**Crystals of space group P4mm with their computed density of states near the Fermi level and volume per atom**

We calculated the density of states near the Fermi level and volume per atom for 11 crystals of space group P4mm using LAK in VASP, and the results are gathered in the table.

| crystal | DOS within 0.2 eV of the Fermi level (states/eV per atom) | volume per atom (Å³) |
|---|---|---|
| Ti2CdN2 | 0.521 | 17.271 |
| ZrTaV2Ge2 | 0.376 | 16.526 |
| HfTaV2Ge2 | 0.351 | 16.274 |
| TiTaV2Ge2 | 0.382 | 15.588 |
| TaV2MoGe2 | 0.669 | 15.385 |
| Ni2Pt2SiGe | 0.134 | 13.598 |
| Ni2Ru2SiGe | 0.313 | 13.255 |
| Ni2Ir2SiGe | 0.917 | 13.138 |
| HfNbCr2N2 | 0.364 | 11.864 |
| NbCr2MoN2 | 0.418 | 11.307 |
| TiNbCr2N2 | 0.375 | 11.149 |

Of all entries, Ni2Ir2SiGe has the highest density of states near the Fermi level (0.917 states/eV per atom) and Ni2Pt2SiGe has the lowest density of states near the Fermi level (0.134 states/eV per atom). There is no clear trend linking the volume per atom to the density of states near the Fermi level in this set. Ni2Ru2SiGe and Ni2Ir2SiGe are almost equal in volume per atom, at 13.255 Å³ and 13.138 Å³. In density of states near the Fermi level they are clearly apart, at 0.313 states/eV per atom and 0.917 states/eV per atom. In TiTaV2Ge2 0.382 states/eV per atom, ZrTaV2Ge2 0.376 states/eV per atom, HfTaV2Ge2 0.351 states/eV per atom, a single element moves down its group from one entry to the next, and each step brings a drop in the density of states near the Fermi level.